Calculations with RPBE in SIESTA supply the density, mean nearest-neighbour distance and minimum direct gap of the 8 crystals that contain tin shown below.

| crystal | structure | density (g/cm³) | mean nearest-neighbour distance (Å) | minimum direct gap (eV) |
|---|---|---|---|---|
| Ba2Sn | Pnma | 4.711 | 3.59 | 0.28 |
| SiSn | C2/c | 4.302 | 2.53 | 0.28 |
| Ba2ZrSnO6 | Fm-3m | 6.272 | 2.30 | 3.23 |
| La3Sn2N3O4 | Immm | 6.764 | 2.25 | 1.26 |
| SnC | P6_3mc | 6.346 | 2.23 | 0.71 |
| SrSnO3 | I4/mcm | 5.896 | 2.22 | 1.17 |
| Ba2TiSnO6 | P4mm | 6.114 | 2.17 | 2.28 |
| MgZn3SnO6 | R3m | 5.191 | 2.05 | 0.29 |

With respect to density, Ba2ZrSnO6 and SnC are almost alike, at 6.272 g/cm³ and 6.346 g/cm³. With respect to minimum direct gap, they are not: 3.23 eV against 0.71 eV. As a rule, the density and the minimum direct gap rise together in this table, although individual crystals may depart from this.

Compare La3Sn2N3O4 and Ba2ZrSnO6: the density is higher for La3Sn2N3O4 (6.764 g/cm³ against 6.272 g/cm³), whereas the minimum direct gap of La3Sn2N3O4 is smaller (1.26 eV against 3.23 eV). This does not follow the tendency. Of the crystals listed, 5 contain oxygen. Their mean minimum direct gap is 1.65 eV, compared with 0.42 eV for the others.